Elastic constant C11, mean nearest-neighbour distance, shear modulus and elastic constant C13 of crystals of three elements

The table lists the elastic constant C11, mean nearest-neighbour distance, shear modulus and elastic constant C13 of 8 crystals of three elements, calculated with MACE-MPA-0 in MACE.

<table>
<tr><th>crystal</th><th>structure</th><th>C11 (GPa)</th><th>mean nearest-neighbour distance (Å)</th><th>shear modulus (GPa)</th><th>C13 (GPa)</th></tr>
<tr><td>In4CuAu</td><td>I422</td><td>80.05</td><td>2.87</td><td>13.0</td><td>48.51</td></tr>
<tr><td>Zn6Te5S</td><td>P31m</td><td>77.27</td><td>2.55</td><td>21.4</td><td>25.85</td></tr>
<tr><td>Al4AsP3</td><td>R3m</td><td>159.74</td><td>2.39</td><td>42.0</td><td>55.06</td></tr>
<tr><td>ScZnTl</td><td>P6_3/mmc</td><td>140.66</td><td>2.83</td><td>43.0</td><td>40.03</td></tr>
<tr><td>NbVN2</td><td>P321</td><td>380.99</td><td>2.00</td><td>79.5</td><td>182.36</td></tr>
<tr><td>CoNi9Pt2</td><td>P4/mmm</td><td>304.30</td><td>2.52</td><td>97.3</td><td>176.69</td></tr>
<tr><td>Hf2Ti2N3</td><td>R3m</td><td>421.25</td><td>2.17</td><td>104.6</td><td>130.02</td></tr>
<tr><td>Zr3CN2</td><td>P-3m1</td><td>468.11</td><td>2.31</td><td>161.5</td><td>159.23</td></tr>
</table>

The largest mean nearest-neighbour distance in the table belongs to In4CuAu (2.87 Å), the smallest to NbVN2 (2.00 Å). There is a tendency for the mean nearest-neighbour distance to be smaller where the elastic constant C11 is higher. Zr3CN2 and NbVN2 go against this tendency. The elastic constant C11 of Zr3CN2 is higher (468.11 GPa against 380.99 GPa), while its mean nearest-neighbour distance is larger: 2.31 Å against 2.00 Å.